We calculated band gap, mean nearest-neighbour distance and density for 13 crystals that contain oxygen. The method was RPBE and the program was VASP. The results are collected in the table below. One column needs no calculation at all. The mean atomic mass comes straight from the chemical formula. Band gaps calculated with RPBE are usually smaller than measured ones. Volumes calculated with RPBE are usually slightly larger than measured ones, which makes the densities slightly too low.

```
crystal                    band gap (eV)  mean nearest-neighbour distance (Å)  mean atomic mass (u)  density (g/cm³)
AlGaO3 (R-3)                         3.6                                1.913                 28.94              5.0
Ti2SnO6 (C222)                       3.4                                1.842                 34.49              2.6
NaLaO2 (I4_1/amd)                    3.3                                2.466                 48.47              4.7
BaZrO3 (cubic perovskite)            3.1                                2.311                 55.31              5.9
Mg3CdO4 (P-43m)                      2.0                                2.051                 31.17              3.8
SnC2O6 (C222)                        2.0                                1.459                 26.53              3.5
ZrSnO3 (cubic perovskite)            1.8                                2.274                 51.59              5.8
TiSnO4 (Cmmm)                        1.6                                2.017                 38.43              5.3
SiCO4 (P-3m1)                        1.4                                1.471                 17.35              2.0
Mg2CdO3 (P3m1)                       1.1                                2.039                 34.84              4.1
TiAl2PbO6 (I-42m)                    1.1                                1.993                 40.50              6.3
OsTcO6 (P4/mmm)                      0.0                                1.888                 47.90              5.9
Sr2CuWO6 (Fm-3m)                     0.0                                2.142                 51.86              6.5
```

The mean atomic mass and the density tend to move together. A crystal with a higher mean atomic mass usually has a higher density as well. ZrSnO3 and TiAl2PbO6 go against this tendency. ZrSnO3 has the higher mean atomic mass of the two (51.59 u and 40.50 u), but its density of 5.8 g/cm³ is lower than that of TiAl2PbO6, which is 6.3 g/cm³. The atoms of ZrSnO3 are heavier than those of TiAl2PbO6, yet ZrSnO3 is the less dense of the two. The reason is that they take up more room, 14.814 Å³ per atom against 10.723 Å³. Density is the mean atomic mass divided by the volume per atom, so the extra room more than makes up for the heavier atoms.